Calculated mean nearest-neighbour distance, c-axis product of resistivity and mean free path, elastic constant C11 and basal-plane Drude plasma energy for crystals that contain aluminium

Each row of the table is one of 15 crystals that contain aluminium. The columns hold mean nearest-neighbour distance, c-axis product of resistivity and mean free path, elastic constant C11 and basal-plane Drude plasma energy. These were obtained from calculations with r2SCAN in the unnamed plane-wave code.

\begin{tabular}{lrrrrr}
\hline
crystal & structure & mean nearest-neighbour distance (Å) & c-axis product of resistivity and mean free path (×10⁻¹⁶ Ω m²) & C11 (GPa) & basal-plane Drude plasma energy (eV) \\
\hline
TiAlCu & I4mm & 2.59 & 10.0 & 184.25 & 3.6 \\
AlCuPt2 & I-4m2 & 2.65 & 6.7 & 241.15 & 5.0 \\
AlCuPt2 & P3m1 & 2.56 & 34.4 & 313.20 & 6.6 \\
AlIr2W & P4/mmm & 2.63 & 14.5 & 602.43 & 5.9 \\
AlCuAgIr & P3m1 & 2.57 & 12.0 & 277.35 & 6.6 \\
Al2CuRu & P4/mmm & 2.56 & 12.8 & 279.38 & 6.1 \\
AlCuIr & P3m1 & 2.54 & 13.0 & 334.58 & 6.0 \\
NbAlC2 & P-6m2 & 2.18 & 53.9 & 479.79 & 2.1 \\
Al3CoRh & P3m1 & 2.46 & 11.1 & 249.08 & 5.5 \\
Al2NiRu & P4/mmm & 2.54 & 18.0 & 314.59 & 5.2 \\
Al2NiRh & P4/mmm & 2.52 & 10.4 & 274.63 & 5.6 \\
TaAl2Ru3 & P4/mmm & 2.63 & 13.1 & 442.01 & 5.1 \\
AlCo2Mo & P4/mmm & 2.47 & 14.2 & 460.24 & 5.1 \\
TiAlRu & I4mm & 2.61 & 39.0 & 302.51 & 2.4 \\
AlCuAg2 & I-4m2 & 2.73 & 10.0 & 120.43 & 8.8 \\
\hline
\end{tabular}

Crystals with a larger c-axis product of resistivity and mean free path mostly have a higher elastic constant C11 as well. TiAlRu and TaAl2Ru3 are an example of an exception. Although the c-axis product of resistivity and mean free path of TiAlRu is larger, at 39.0 ×10⁻¹⁶ Ω m² against 13.1 ×10⁻¹⁶ Ω m², its elastic constant C11 is lower, at 302.51 GPa against 442.01 GPa. A further exception concerns AlCuPt2 (P3m1) and AlCo2Mo. Of the two, AlCuPt2 (P3m1) has the larger c-axis product of resistivity and mean free path: 34.4 ×10⁻¹⁶ Ω m² compared with 14.2 ×10⁻¹⁶ Ω m². Yet the elastic constant C11 of AlCuPt2 (P3m1) is lower than that of AlCo2Mo: 313.20 GPa compared with 460.24 GPa. The elastic constant C11 is highest for AlIr2W (602.43 GPa) and lowest for AlCuAg2 (120.43 GPa). The 7 crystals that contain copper have a mean elastic constant C11 of 250.05 GPa. The other crystals have a mean elastic constant C11 of 390.66 GPa.